The table lists the bulk modulus, density and shear modulus of 6 crystals that contain rhodium, calculated with PET-OMAD-S in UPET.

```
crystal,bulk modulus (GPa),density (g/cm³),shear modulus (GPa)
RhSb3 (Im-3),89.0,7.85,51.1
Al2RhRu (P4/mmm),196.7,8.17,108.1
RhTe (rock salt),123.4,9.57,28.4
LiAuRh2Pb8 (P422),65.8,12.50,20.0
PdRh3 (Cu3Au type),267.5,12.55,131.5
Rh4Ru3 (C2/m),295.4,12.64,192.4
```

No crystal in the table has a bulk modulus above that of Rh4Ru3, which is 295.4 GPa, and none has one below that of LiAuRh2Pb8, which is 65.8 GPa. As a tendency, a higher bulk modulus goes with a higher shear modulus. A few crystals may depart from it. The trend does not hold for RhTe and RhSb3. Although RhTe has the higher bulk modulus, 123.4 GPa compared with 89.0 GPa, its shear modulus of 28.4 GPa is lower than that of RhSb3, 51.1 GPa.